Below you find the static permittivity, mean nearest-neighbour distance and density of 16 crystals that contain oxygen. None of these values were measured. They were calculated with r2SCAN in the unnamed plane-wave code.

| crystal | structure | static relative permittivity | mean nearest-neighbour distance (Å) | density (g/cm³) |
|---|---|---|---|---|
| Ba2TiSnO6 | Fm-3m | 29.70 | 2.1707 | 6.66 |
| YV2InO8 | I-4 | 17.89 | 1.8195 | 5.28 |
| HfTi3O8 | Amm2 | 39.18 | 1.8825 | 5.62 |
| Al4CN2O | I-42m | 9.19 | 1.9068 | 3.15 |
| BaSnP2O8 | C2/m | 9.76 | 1.6774 | 4.35 |
| Ca4Bi2O | I4/mmm | 33.21 | 2.7110 | 5.33 |
| YAl3O6 | R3 | 13.44 | 1.9031 | 4.60 |
| YAgO2 | P6_3/mmc | 9.92 | 2.1129 | 5.76 |
| MgO | P6_3/mmc | 6.88 | 2.0117 | 3.04 |
| LiHO | R3m | 7.17 | 1.2911 | 1.74 |
| ZrTi3N4O2 | Amm2 | 25.55 | 1.8996 | 3.58 |
| Mg2Zn2SiSnO8 | Imm2 | 12.00 | 1.8703 | 5.13 |
| Ba2TaBiO6 | C2/m | 106.60 | 2.1713 | 8.01 |
| MgCO3 | R-3c | 6.52 | 1.4477 | 3.02 |
| Hf3SnO8 | P-43m | 34.96 | 2.0574 | 9.79 |
| KTlO | C2/m | 9.57 | 2.4478 | 6.12 |

Now compare the density with the static permittivity. Crystals with a higher density mostly have a higher static permittivity as well. This is a tendency, not a strict rule. Not every crystal follows this trend. Compare KTlO with ZrTi3N4O2. KTlO has the higher density of the two, 6.12 g/cm³ against 3.58 g/cm³. Yet its static permittivity is lower, 9.57 against 25.55. Some crystals contain barium. There are 3 of them. On average, their static permittivity is 48.69. For the others, the average is 17.34. Which crystal has the highest static permittivity? The answer is Ba2TaBiO6, with 106.60. The lowest static permittivity is found for MgCO3, with 6.52.